Films with (100) faces that contain sulfur: band gap, electron affinity and ionisation energy

Listed here are 9 films with (100) faces that contain sulfur with their band gap, electron affinity and ionisation energy. I obtained every value from PBE calculations run in SIESTA 5.4.2. Structural relaxation was done separately, with PBEsol, before these runs.

| crystal | crystal structure | film | band gap (eV) | electron affinity (eV) | ionisation energy (eV) |
|---|---|---|---|---|---|
| MgHg2Te2S(100) | Imm2 | 4.5 Å | 1.4 | 3.720 | 5.2 |
| Sr2MgB2S6(100) | C2/m | 14.5 Å | 1.5 | 2.549 | 4.0 |
| Zn5Te2S3(100) | C2 | 17.8 Å | 1.3 | 3.953 | 5.2 |
| LiGaSeS(100) | Pmn2_1 | 3.9 Å | 2.5 | 3.372 | 5.8 |
| TiCdCu2S4(100) | I-42m | 10.9 Å | 0.8 | 5.516 | 6.3 |
| RbLiS(100) | P4/nmm | 8.7 Å | 2.5 | 0.974 | 3.4 |
| ZnCd2S3(100) | C2 | 18.0 Å | 1.9 | 4.128 | 6.0 |
| GaInS2(100) | Pmn2_1 | 5.7 Å | 0.7 | 4.764 | 5.5 |
| Zn2SeS(100) | Pmn2_1 | 5.8 Å | 3.0 | 3.136 | 6.1 |

Of all entries, Zn2SeS(100) shows the largest band gap (3.0 eV) and GaInS2(100) the smallest (0.7 eV). As a rule, a larger band gap goes with a smaller electron affinity here, with some exceptions. The tendency does not hold for LiGaSeS(100) and Sr2MgB2S6(100). Although LiGaSeS(100) has the larger band gap, 2.5 eV compared with 1.5 eV, its electron affinity of 3.372 eV is larger than the 2.549 eV of Sr2MgB2S6(100).